A table of Poisson's ratio and elastic constant C11 for crystals of two elements

The table below lists Poisson's ratio and elastic constant C11 for 11 crystals of two elements. All values were calculated with r2SCAN+rVV10 in VASP 6.6.1.

```
crystal  structure  Poisson's ratio  C11 (GPa)
BP           P-6m2            0.230      416.6
FeCo     CsCl type            0.260      308.1
YSb      rock salt            0.242      158.2
PbSe     rock salt            0.266      142.9
Cu2O         Pn-3m            0.486      137.6
SiH          P-3m1            0.186      124.6
EuTe     rock salt            0.237      105.2
HgO         P3_221            0.340       70.1
LaCd     CsCl type            0.313       58.4
RbH      rock salt            0.218       30.9
RbAu     CsCl type            0.271       27.5
```

BP shows the highest elastic constant C11 in the table, at 416.6 GPa, while RbAu shows the lowest, at 27.5 GPa. The Poisson's ratio does not follow the elastic constant C11 in any obvious way here.